The following table gives the minimum direct gap and density of 6 crystals that contain oxygen, as calculated in VASP 6.6.1 with B1WC. The mean atomic mass in the table is not a result of the calculations. It follows directly from the formula.

```
crystal,structure,mean atomic mass (u),minimum direct gap (eV),density (g/cm³)
MgTiO3,R-3,24.03,5.2,4.0
AlAgO2,R-3m,41.71,4.2,6.4
BaTiO3,R-3,46.64,5.2,5.6
Ba2TaAlO6,Fm-3m,57.86,5.1,7.8
BaSnO3,cubic perovskite,60.81,3.0,7.3
Ba2TaGaO6,Fm-3m,62.13,5.4,8.1
```

The mean atomic mass and the density mostly move in the same direction. A crystal with a higher mean atomic mass usually also has a higher density. Comparing BaTiO3 with AlAgO2 shows an exception. The mean atomic mass of BaTiO3 is higher (46.64 u against 41.71 u), while its density is lower (5.6 g/cm³ against 6.4 g/cm³). Density equals mean atomic mass divided by volume per atom. For BaTiO3, the mean atomic mass is higher than for AlAgO2, but the volume per atom is 13.92 Å³ against 10.80 Å³. The larger volume explains why BaTiO3 is still the less dense of the two. The highest density in the table belongs to Ba2TaGaO6 (8.1 g/cm³), and the lowest belongs to MgTiO3 (4.0 g/cm³).